## Mean nearest-neighbour distance and surface energy across films that contain indium

The table lists 13 films that contain indium with their mean nearest-neighbour distance and surface energy. All values come from PET-OMAD-S calculations run in UPET 0.3.1.

```
crystal             crystal structure    film  mean nearest-neighbour distance (Å)  surface energy (J/m²)
Sc3InN4(11-20)                   R-3m   8.1 Å                               2.1391                  2.543
ScGa2InN4(11-20)                 P3m1   8.4 Å                               1.9624                  1.381
In2CN(11-20)                     R-3m   5.0 Å                               2.2786                  1.333
Al2GaInO6(10-10)                P-3m1  10.9 Å                               1.8935                  1.159
Al5InAs6(010)                      Cm   6.1 Å                               2.4641                  0.793
Al2InAs3(11-20)                  P3m1   4.1 Å                               2.4471                  0.581
In4SbAsP2(010)                     Cm   8.7 Å                               2.5782                  0.531
Ga3In2SbAs4(11-20)                R3m   4.2 Å                               2.4758                  0.462
InTlS2(11-20)                P6_3/mmc   5.7 Å                               2.6086                  0.457
GaInSbP(11-20)                    R3m   8.6 Å                               2.4975                  0.337
Cs2InAgF6(110)                  Fm-3m   9.6 Å                               2.2952                  0.294
InBi(11-20)                 NiAs type   4.3 Å                               3.0735                  0.234
InAuTe2(11-20)                    R3m   6.9 Å                               2.7100                  0.212
```

Now compare the mean nearest-neighbour distance with the surface energy. Crystals whose mean nearest-neighbour distance is larger mostly have a lower surface energy. This is a tendency, not a strict rule. Compare In4SbAsP2(010) with Cs2InAgF6(110). The mean nearest-neighbour distance is 2.5782 Å for In4SbAsP2(010) and 2.2952 Å for Cs2InAgF6(110). The surface energy is 0.531 J/m² for In4SbAsP2(010) and 0.294 J/m² for Cs2InAgF6(110). So here the trend breaks, since the surface energy of In4SbAsP2(010) is higher. In the table, InBi(11-20) has the largest mean nearest-neighbour distance. That value is 3.0735 Å. At the other end sits Al2GaInO6(10-10), with 1.8935 Å.